# Calculated density and mean nearest-neighbour distance for crystals of space group R3m

The table gives calculated values of the density and mean nearest-neighbour distance for 12 crystals of space group R3m. The calculations were done in MACE with MACE-MPA-0+D3(BJ).

```
crystal,density (g/cm³),mean nearest-neighbour distance (Å)
Mg2Zn5O7,4.78,1.985
ScAlBi2O6,7.52,1.998
RbLiTaNbO6,5.84,2.025
BaSrTi2O6,5.50,2.062
BaSrZr2O6,5.62,2.236
CeZrS2O2,4.95,2.364
NiICl,5.01,2.527
In8SeS7,4.61,2.542
Cd2SeS,5.15,2.582
AlGaIn3Sb5,5.40,2.720
CaMgPI,3.59,2.783
Bi3SbTe6,7.55,3.085
```

The density and the mean nearest-neighbour distance do not seem to be related in any clear way for these crystals.